For 10 films with (11-20) faces, the table gives the electron affinity and band gap. These are calculated values, obtained with r2SCAN in the unnamed code.

| crystal | crystal structure | film | electron affinity (eV) | band gap (eV) |
|---|---|---|---|---|
| ZnCdO2(11-20) | P3m1 | 13.5 Å | 4.8 | 0.9 |
| Ga2AsP(11-20) | R3m | 11.8 Å | 4.1 | 1.3 |
| MgHgTe2(11-20) | R3m | 6.9 Å | 3.9 | 1.6 |
| Al2PN(11-20) | P3m1 | 5.2 Å | 3.7 | 1.9 |
| MgZn2P2(11-20) | – | 8 Å, Zn at the surface | 3.5 | 1.3 |
| MgZn2Cd2Te5(11-20) | R3m | 6.7 Å | 3.4 | 2.1 |
| AlBiO3(11-20) | R-3 | 7.6 Å | 3.0 | 3.1 |
| MgSe(11-20) | wurtzite | 6.3 Å | 2.9 | 3.4 |
| MgSiO3(11-20) | R-3 | 4.7 Å | 2.4 | 4.5 |
| La2MgHfO6(11-20) | R-3 | 11.4 Å | 1.7 | 4.3 |

The largest electron affinity in the table belongs to ZnCdO2(11-20), at 4.8 eV. At the other end, La2MgHfO6(11-20) has the smallest electron affinity, at 1.7 eV. The band gap mostly runs against the electron affinity. Crystals whose electron affinity is larger generally show a smaller band gap.

There are exceptions, MgHgTe2(11-20) among them. Its electron affinity (3.9 eV) is larger than that of MgZn2P2(11-20) (3.5 eV), while its band gap (1.6 eV) is larger than that of MgZn2P2(11-20) (1.3 eV). Among these crystals, 6 contain magnesium. Their mean electron affinity is 3.0 eV, while the rest have a mean electron affinity of 3.9 eV.